Ionisation energy, electron affinity and band gap of sheets that contain bismuth

The table lists the ionisation energy, electron affinity and band gap of 8 sheets that contain bismuth, calculated with PBEsol+D3 in GPAW. Before these calculations, all structures had been relaxed with PBE+D3(BJ).

```
crystal                    form  ionisation energy (eV)  electron affinity (eV)  band gap (eV)
Bi2Se3                 3 layers                     5.4                     5.0           0.38
InBiSe3                2 layers                     5.6                     5.1           0.50
Bi3SbTe6               2 layers                     4.8                     4.2           0.52
BiSbTeSe2  parallel, Se over Se                     5.5                     4.8           0.65
Bi2Sb4Te9          single layer                     4.9                     4.1           0.83
Bi2TeSe2           single layer                     5.9                     4.8           1.09
BiSbI6                 2 layers                     5.9                     3.8           2.17
BiI3                   3 layers                     6.4                     4.0           2.35
```

As a rule, where the band gap is larger, the electron affinity is smaller. One exception is Bi2TeSe2. Its band gap is larger than that of Bi3SbTe6, 1.09 eV against 0.52 eV, but its electron affinity is larger, 4.8 eV against 4.2 eV. The electron affinity ranges from 3.8 eV for BiSbI6 to 5.1 eV for InBiSe3.